# Computed lattice parameter a, Debye temperature, elastic constant C44 and bulk modulus across crystals of the Cu3Au type

The table below lists the lattice parameter a, Debye temperature, elastic constant C44 and bulk modulus of 7 crystals of the Cu3Au type, all calculated with r2SCAN in VASP 6.6.1.

| crystal | a (Å) | elastic Debye temperature (K) | C44 (GPa) | bulk modulus (GPa) |
|---|---|---|---|---|
| ScIn3 | 4.4973 | 219.8 | 22.83 | 64.49 |
| Mg3Sn | 4.4470 | 335.2 | 26.99 | 48.82 |
| ThRh3 | 4.1063 | 318.0 | 86.22 | 184.71 |
| Pt3Pb | 4.0976 | 203.8 | 57.35 | 194.88 |
| ScAl3 | 4.0857 | 643.0 | 80.45 | 94.27 |
| ScGa3 | 4.0784 | 337.2 | 38.36 | 80.61 |
| VRh3 | 3.7789 | 541.3 | 210.38 | 279.61 |

The bulk modulus spans from 48.82 GPa for Mg3Sn up to 279.61 GPa for VRh3. Sorting the table by bulk modulus shows that the elastic constant C44 mostly increases along with it, in the sense that a higher bulk modulus tends to go with a higher elastic constant C44.

Compare ScIn3 with Mg3Sn: the bulk modulus is higher for ScIn3 (64.49 GPa against 48.82 GPa), while the elastic constant C44 is lower (22.83 GPa against 26.99 GPa). For the 3 entries that contain scandium, the mean bulk modulus comes to 79.79 GPa, while the remaining crystals average 177.00 GPa.